Listed below are 7 point defects in crystals that contain yttrium with their defect formation energy and maximum shift of a host atom, all calculated with r2SCAN in GPAW.

| crystal | crystal structure | defect | defect formation energy (eV) | max. shift of a host atom (Å) |
|---|---|---|---|---|
| YAl2 | cubic Laves | Al vacancy, cell of 23 atoms | 2.315 | 0.0 |
| Y2InN3 | P-3m1 | Y-on-In antisite, cell of 24 atoms | -3.812 | 0.0 |
| YPtBi | half-Heusler | Pt vacancy, cell of 23 atoms | 1.768 | 0.1 |
| YTiGe | P4/nmm | Ti vacancy, cell of 23 atoms | 2.324 | 0.1 |
| YAuSn | half-Heusler | Sn-on-Au antisite, cell of 24 atoms | 3.367 | 0.1 |
| YSc3B8 | P6/mmm | B vacancy (site 2 of 2), cell of 23 atoms | 2.861 | 0.3 |
| YB6 | Pm-3m | B interstitial, cell of 29 atoms | 4.399 | 0.6 |

Across the table, defect formation energy mostly increases along with maximum shift of a host atom, so a larger maximum shift of a host atom tends to mean a higher defect formation energy. For the Pt vacancy in YPtBi (maximum shift of a host atom 0.1 Å, defect formation energy 1.768 eV) and the Al vacancy in YAl2 (maximum shift of a host atom 0.0 Å, defect formation energy 2.315 eV), the tendency fails: the larger maximum shift of a host atom belongs to the Pt vacancy in YPtBi, yet its defect formation energy is lower. Values of defect formation energy range from -3.812 eV for the Y-on-In antisite in Y2InN3 up to 4.399 eV for the B interstitial in YB6.

Defect energies here are for neutral defects, with atoms exchanged with the pure elements.